Calculated values (r2SCAN, the unnamed code) of the mean nearest-neighbour distance and formation energy are tabulated for 14 crystals of space group P4/mmm. It is not shown by these calculations that all of the crystals can be made. Some exist only on paper.

```
crystal	mean nearest-neighbour distance (Å)	formation energy (eV/atom)
GeSnTeSe	2.98	-0.109
Al7Sn	2.84	0.123
NbRh	2.79	-0.454
Pt5Rh	2.74	-0.010
TiMo3	2.72	-0.109
Al5RhMo2	2.70	-0.274
Ru3WSi2	2.52	-0.468
SrTa2PbO6	2.18	-2.670
KSrNb2O6	2.17	-2.984
Ba2TaRuO6	2.15	-2.714
Ca2ZrTiO6	2.12	-3.370
ZnFeO2	2.12	-1.308
LuYTi2O6	2.08	-3.168
TiAu2MoO6	2.05	-1.439
```

The largest mean nearest-neighbour distance in the table is found for GeSnTeSe (2.98 Å), the smallest for TiAu2MoO6 (2.05 Å). A larger mean nearest-neighbour distance tends to go with a higher formation energy, though not in every case. Against the tendency, the formation energy of KSrNb2O6 is lower than that of TiAu2MoO6 (−2.984 eV/atom against −1.439 eV/atom), although KSrNb2O6 has the larger mean nearest-neighbour distance (2.17 Å against 2.05 Å). An exception is also observed between NbRh and TiMo3. With mean nearest-neighbour distance values of 2.79 Å and 2.72 Å, the larger mean nearest-neighbour distance belongs to NbRh. However, the formation energy of NbRh (−0.454 eV/atom) is lower than that of TiMo3 (−0.109 eV/atom).